Calculated values of the mean nearest-neighbour distance and surface energy follow for 8 films with (110) faces that contain nitrogen. The method is PBE, and the program is CP2K.

| crystal | crystal structure | film | mean nearest-neighbour distance (Å) | surface energy (J/m²) |
|---|---|---|---|---|
| BN(110) | zinc blende | 7.7 Å | 1.5179 | 2.835 |
| V2N(110) | I4_1/amd | 5.6 Å | 1.9058 | 2.702 |
| Ti2N(110) | I4_1/amd | 4.4 Å | 1.9729 | 2.688 |
| ZrHfN2(110) | P4/mmm | 6.9 Å | 2.2156 | 1.483 |
| VN(110) | zinc blende | 7.7 Å | 1.8498 | 1.466 |
| InN(110) | rock salt | 8.2 Å | 2.2957 | 1.415 |
| ScInN2(110) | P4/mmm | 9.1 Å | 2.2347 | 0.865 |
| YInN2(110) | P4/mmm | 9.5 Å | 2.3464 | 0.804 |

- In the table, BN(110) has the highest surface energy, at 2.835 J/m², and YInN2(110) has the lowest surface energy, at 0.804 J/m².
- A larger mean nearest-neighbour distance generally goes with a lower surface energy.
- An exception: Ti2N(110), with a larger mean nearest-neighbour distance than VN(110) (1.9729 Å against 1.8498 Å), has a surface energy of 2.688 J/m², which is higher than the 1.466 J/m² of VN(110).